## Calculated Young's modulus, elastic constant C13, Poisson's ratio and mean nearest-neighbour distance for elemental crystals

Tblite calculations at the GFN1-xTB level gave the Young's modulus, elastic constant C13, Poisson's ratio and mean nearest-neighbour distance of the 6 elemental crystals listed here.

```
crystal  structure  Young's modulus (GPa)  C13 (GPa)  Poisson's ratio  mean nearest-neighbour distance (Å)
C             R-3m                  275.4       2.08            0.246                                1.419
C           I4/mmm                  999.0     168.88            0.162                                1.520
Ge        P4_32_12                   94.5      32.46            0.233                                2.506
Ru             hcp                  355.9     105.07            0.224                                2.687
Rh             hcp                  110.0     163.35            0.404                                2.712
Ti             hcp                  149.4     106.13            0.337                                2.956
```

- The highest Poisson's ratio belongs to Rh, the lowest to C (I4/mmm).
- As a rule, a higher Young's modulus goes with a lower Poisson's ratio in this table.
- One exception: Ti has a higher Young's modulus than Ge (149.4 GPa against 94.5 GPa), while its Poisson's ratio is higher (0.337 against 0.233).